Using SevenNet 0.13.0, the elastic constant C33, shear modulus and bulk modulus were calculated at the SevenNet-l3i5 level for 10 crystals of space group P4/mmm, and the values are summarised in the following table.

\begin{tabular}{lrrr}
\hline
crystal & C33 (GPa) & shear modulus (GPa) & bulk modulus (GPa) \\
\hline
ScGaN2 & 318.09 & 119.5 & 208.08 \\
Ba2NbInO6 & 194.61 & 73.2 & 128.20 \\
GaAlP2 & 193.04 & 43.9 & 93.44 \\
V3Mo & 283.97 & 43.5 & 189.06 \\
LaVSO2 & 239.61 & 42.4 & 154.11 \\
NbTeF2 & 252.99 & 34.3 & 83.52 \\
GaAlAs2 & 148.90 & 27.3 & 79.72 \\
GaAlSb2 & 116.93 & 20.6 & 61.03 \\
Cs2AgPBr6 & 28.10 & 12.0 & 22.50 \\
InAgO & 117.13 & 11.9 & 48.94 \\
\hline
\end{tabular}

Broadly speaking, the elastic constant C33 follows the bulk modulus: where one is higher, the other is usually higher. Ba2NbInO6 and NbTeF2 depart from this pattern: with 128.20 GPa against 83.52 GPa, Ba2NbInO6 has the higher bulk modulus, yet its elastic constant C33 of 194.61 GPa is lower than the 252.99 GPa found for NbTeF2. Values of the elastic constant C33 range from 28.10 GPa for Cs2AgPBr6 to 318.09 GPa for ScGaN2. The elastic constant C33 diminishes with each step down the group in the series GaAlP2 193.04 GPa, GaAlAs2 148.90 GPa, GaAlSb2 116.93 GPa, in which all other elements are kept the same.